The following table holds the density of states near the Fermi level and mean nearest-neighbour distance of 10 films that contain titanium. The values come from calculations in GPAW with PBEsol.

```json
[
  {"crystal": "Ti3Be2Ga(10-10)", "crystal structure": "P-3m1", "film": "3.7 Å", "DOS within 0.2 eV of the Fermi level (states/eV per atom)": 1.215, "mean nearest-neighbour distance (Å)": 2.397},
  {"crystal": "Ti2O3(0001)", "crystal structure": "R-3c", "film": "9.3 Å", "DOS within 0.2 eV of the Fermi level (states/eV per atom)": 1.007, "mean nearest-neighbour distance (Å)": 1.930},
  {"crystal": "TiNb4AlC2(11-20)", "crystal structure": "P-6m2", "film": "6.1 Å", "DOS within 0.2 eV of the Fermi level (states/eV per atom)": 0.918, "mean nearest-neighbour distance (Å)": 2.254},
  {"crystal": "Ti2ZnPd(110)", "crystal structure": "–", "film": "9 Å, Pd at the surface", "DOS within 0.2 eV of the Fermi level (states/eV per atom)": 0.887, "mean nearest-neighbour distance (Å)": 2.620},
  {"crystal": "TiNbRu2(110)", "crystal structure": "P4/mmm", "film": "6.5 Å", "DOS within 0.2 eV of the Fermi level (states/eV per atom)": 0.791, "mean nearest-neighbour distance (Å)": 2.623},
  {"crystal": "TiNbSi2(010)", "crystal structure": "Cmmm", "film": "9.0 Å", "DOS within 0.2 eV of the Fermi level (states/eV per atom)": 0.694, "mean nearest-neighbour distance (Å)": 2.573},
  {"crystal": "TiPtGe2(010)", "crystal structure": "Pmc2_1", "film": "19.3 Å", "DOS within 0.2 eV of the Fermi level (states/eV per atom)": 0.665, "mean nearest-neighbour distance (Å)": 2.533},
  {"crystal": "HfTiSi4(110)", "crystal structure": "F222", "film": "8.5 Å", "DOS within 0.2 eV of the Fermi level (states/eV per atom)": 0.593, "mean nearest-neighbour distance (Å)": 2.535},
  {"crystal": "TiNbC2(11-20)", "crystal structure": "R-3m", "film": "7.7 Å", "DOS within 0.2 eV of the Fermi level (states/eV per atom)": 0.352, "mean nearest-neighbour distance (Å)": 2.109},
  {"crystal": "HfTiNb2C4(010)", "crystal structure": "C2/m", "film": "7.9 Å", "DOS within 0.2 eV of the Fermi level (states/eV per atom)": 0.323, "mean nearest-neighbour distance (Å)": 2.125}
]
```

In the table, the mean nearest-neighbour distance of TiNbRu2(110) (2.623 Å) is the largest, and that of Ti2O3(0001) (1.930 Å) the smallest. Ordering the crystals by mean nearest-neighbour distance gives no recognisable order in the density of states near the Fermi level.